Calculations with PBE in VASP supply the lattice parameter a and lattice parameter b of 6 crystals of space group P2/m that contain nitrogen, and these values make up the table below.

| crystal | a (Å) | b (Å) |
|---|---|---|
| LaSc2AlN4 | 5.7854 | 3.224 |
| Ca3Mg3N4 | 5.7457 | 3.783 |
| Sc3InN4 | 5.5997 | 3.231 |
| HfTi2NbN4 | 5.3505 | 3.087 |
| Ti2TaNbN4 | 5.3025 | 3.055 |
| Sc2AlGa3N6 | 5.2890 | 3.081 |

Of the crystals in the table, Ca3Mg3N4 has the largest lattice parameter b, at 3.783 Å, and Ti2TaNbN4 the smallest, at 3.055 Å. On the whole, crystals with a larger lattice parameter b also have a larger lattice parameter a. Consider, as a counterexample, Ca3Mg3N4 and LaSc2AlN4. The lattice parameter b is 3.783 Å for Ca3Mg3N4 and 3.224 Å for LaSc2AlN4, whereas the lattice parameter a is 5.7457 Å and 5.7854 Å, so the lattice parameter a of Ca3Mg3N4 is smaller despite its larger lattice parameter b.

Calculations of this kind leave open whether every one of these crystals can be made, and some of them exist only on paper.